### Films that contain magnesium: band gap, electron affinity and ionisation energy

This table contains band gap, electron affinity and ionisation energy of 14 films that contain magnesium. The values come from PBE calculations run in CP2K 2026.2. Structures used here come from an earlier relaxation with r2SCAN.

```
crystal          crystal structure    film  band gap (eV)  electron affinity (eV)  ionisation energy (eV)
MgSe(110)              zinc blende   4.2 Å          3.120                     3.5                     6.6
MgTiO3(001)                   C2/m   6.4 Å          3.072                     3.8                     6.9
MgC2(001)                   I4/mmm  11.2 Å          2.388                     4.5                     6.9
MgCdS2(11-20)                 P3m1  12.2 Å          2.302                     4.0                     6.3
MgZnSe2(11-20)                P3m1  10.4 Å          2.291                     3.6                     5.9
MgSiN2(11-20)                 R-3m   5.7 Å          2.281                     2.6                     4.8
MgTi2O5(001)                  Cmcm  10.0 Å          2.211                     3.9                     6.2
MgCd2S3(010)                  Imm2  12.2 Å          2.044                     4.3                     6.3
Sr2MgWO6(100)                 I4/m  11.1 Å          1.912                     3.5                     5.5
MgCdHg3S5(100)                Imm2   4.1 Å          1.615                     4.1                     5.8
Mg4Zn3O7(100)                 C2/m   9.5 Å          1.608                     2.7                     4.3
LiMgAs(110)           half-Heusler   8.8 Å          1.516                     3.2                     4.7
CaMg2Sb2(10-11)              P-3m1  14.2 Å          1.058                     3.9                     5.0
KMgBi(100)                  P4/nmm  12.2 Å          0.398                     3.1                     3.5
```

- Crystals with a higher ionisation energy tend to have a larger band gap as well.
- Compared with MgSiN2(11-20), MgCdHg3S5(100) has a higher ionisation energy (5.8 eV against 4.8 eV) but a smaller band gap (1.615 eV against 2.281 eV), contrary to the tendency.
- The largest band gap in the table belongs to MgSe(110) (3.120 eV), the smallest to KMgBi(100) (0.398 eV).